## Films with (001) faces: electron affinity, ionisation energy and band gap

The following 9 films with (001) faces are listed with their electron affinity, ionisation energy and band gap, as calculated in VASP with HSEsol. Geometry relaxation was done separately, with r2SCAN.

\begin{tabular}{lrrrrr}
\hline
crystal & crystal structure & film & electron affinity (eV) & ionisation energy (eV) & band gap (eV) \\
\hline
Ta2O5(001) & C2/c & 10.7 Å & 5.231 & 9.53 & 4.3 \\
BeO(001) & P4\_2/mnm & 8.1 Å & 1.280 & 8.29 & 7.0 \\
TiO2(001) & Pnma & 18.1 Å & 3.568 & 7.67 & 4.1 \\
ScGaO3(001) & Pnma & 10.0 Å & 3.080 & 7.49 & 4.4 \\
CaTiO3(001) & Pnma & 10.7 Å & 3.042 & 7.22 & 4.2 \\
YWN3(001) & C2/c & 11.6 Å & 3.714 & 6.28 & 2.6 \\
YbS(001) & rock salt & 14.1 Å & 2.901 & 5.68 & 2.8 \\
MgZnO2(001) & I4\_1/amd & 8.5 Å & 2.646 & 5.55 & 2.9 \\
MgTe(001) & rock salt & 17.9 Å & 4.250 & 5.44 & 1.2 \\
\hline
\end{tabular}

As a tendency, band gap is larger in crystals whose ionisation energy is higher. Compare YWN3(001) and MgZnO2(001): ionisation energy 6.28 eV against 5.55 eV, band gap 2.6 eV against 2.9 eV. Here the higher ionisation energy comes with a band gap that is smaller. Crystals that contain oxygen (6 of them) average 4.5 eV in band gap. The remaining crystals average 2.2 eV.